The table below lists the elastic constant C11 and bulk modulus of 10 crystals that contain magnesium, calculated with PET-OMAD-S in UPET 0.3.1. Unlike the other columns, the mean atomic mass is not computed but simply read off from the formula.

| crystal | C11 (GPa) | bulk modulus (GPa) | mean atomic mass (u) |
|---|---|---|---|
| Na4MgCu (I422) | 19.13 | 15 | 29.97 |
| Mg3Cu3Bi4 (P-43m) | 49.17 | 46 | 109.95 |
| MgZnCdTe3 (P6_3mc) | 59.74 | 40 | 97.48 |
| Mg4TlSb (R-3m) | 74.98 | 42 | 70.56 |
| MgHg2S3 (I-4m2) | 84.99 | 57 | 86.94 |
| Mg3Zn4HgS8 (R3m) | 100.93 | 65 | 49.47 |
| MgZnCu2 (Heusler) | 102.85 | 93 | 54.19 |
| CaMgSi (P4/nmm) | 106.27 | 49 | 30.82 |
| Mg3Ag13 (P4mm) | 128.31 | 95 | 92.20 |
| MgNi3B (Pm-3m) | 331.57 | 156 | 42.24 |

Looking at the elastic constant C11, Na4MgCu is at the low end of the table with 19.13 GPa and MgNi3B at the high end with 331.57 GPa. The elastic constant C11 mostly rises along with the bulk modulus. It does not hold for Mg3Zn4HgS8 and CaMgSi. Here the crystal with the higher bulk modulus, Mg3Zn4HgS8 (65 GPa against 49 GPa), is also the one whose elastic constant C11 is lower (100.93 GPa against 106.27 GPa).